**Density, density of states near the Fermi level and volume per atom of crystals that contain molybdenum**

I ran LDA calculations in VASP for 9 crystals that contain molybdenum, and the table collects their density, density of states near the Fermi level and volume per atom. I took the mean atomic mass straight from the formula, not from the calculations.

```
crystal   structure  density (g/cm³)  DOS within 0.2 eV of the Fermi level (states/eV per atom)  volume per atom (Å³)  mean atomic mass (u)
Ta5Mo3          R32             14.8                                                      1.070                 16.77                   149
Nb2W2Mo      I4/mmm             13.5                                                      0.530                 16.00                   130
NbMo2     CdI2 type             10.0                                                      0.533                 15.79                    95
NbWMo2        F-43m             12.4                                                      0.483                 15.66                   117
NbMo3          P2/m             10.1                                                      0.499                 15.61                    95
NbMo7          C2/m             10.3                                                      0.573                 15.35                    96
MoSiGe           Cm              7.8                                                      0.123                 13.87                    66
Ta2MoCN2       Amm2             12.5                                                      0.177                 11.05                    83
W4MoN5        P-6m2             15.1                                                      0.540                  9.92                    90
```

Volume per atom ranges from 9.92 Å³ for W4MoN5 up to 16.77 Å³ for Ta5Mo3. Where the volume per atom is larger, the mean atomic mass is usually higher too. One case against the trend: for MoSiGe the volume per atom is 13.87 Å³ and the mean atomic mass is 66 u, for W4MoN5 the volume per atom is 9.92 Å³ and the mean atomic mass is 90 u. The larger volume per atom here comes with the lower mean atomic mass. Mean volume per atom: 15.68 Å³ for the 5 crystals that contain niobium, 12.90 Å³ for all others. With almost equal volumes per atom, 16.00 Å³ for Nb2W2Mo and 15.79 Å³ for NbMo2, the two still differ clearly in mean atomic mass: 130 u against 95 u.